## Table of calculated maximum gap near the Fermi level and maximum atomic spin moment for point defects in crystals that contain silicon

This section reports calculated maximum gap near the Fermi level and maximum atomic spin moment for 12 point defects in crystals that contain silicon. All values were obtained with r2SCAN as implemented in VASP. The geometries were taken from an earlier relaxation carried out with PBE.

```
crystal     crystal structure                                      defect  max. gap near the Fermi level (eV)  max. spin moment of an atom (μB)
SiGe5N8                    Pm  Ge vacancy (site 2 of 5), cell of 27 atoms                               1.234                              0.78
Zr2SiGeO8                 I-4                  Ta-doped, cell of 24 atoms                               3.311                              0.74
SiGeSnN4                   Pm  Sn vacancy (site 1 of 2), cell of 27 atoms                               0.535                              0.70
Si3SnO8                  P2/m                                     12.5% N                               1.767                              0.59
Mg4SiGeO8                P3m1                                      25% Ag                               2.653                              0.46
Si3N4                   I-43d                                     12.5% C                               1.778                              0.39
MgSiN2                 Pna2_1                Mg vacancy, cell of 31 atoms                               3.753                              0.38
SiO2                       C2                                      25% Ag                               3.603                              0.35
Be2SiGeAs4                I-4                As vacancy, cell of 31 atoms                               0.266                              0.15
Si6GeC5                  P31m            H interstitial, cell of 37 atoms                               0.649                              0.15
MgSiP2                  I-42d                 P vacancy, cell of 31 atoms                               0.375                              0.12
Si3Ge3N8                   C2                  Al-doped, cell of 28 atoms                               2.900                              0.09
```

The maximum gap near the Fermi level ranges from 0.266 eV for the As vacancy in Be2SiGeAs4 to 3.753 eV for the Mg vacancy in MgSiN2. No clear relation between the maximum atomic spin moment and the maximum gap near the Fermi level can be seen in this table.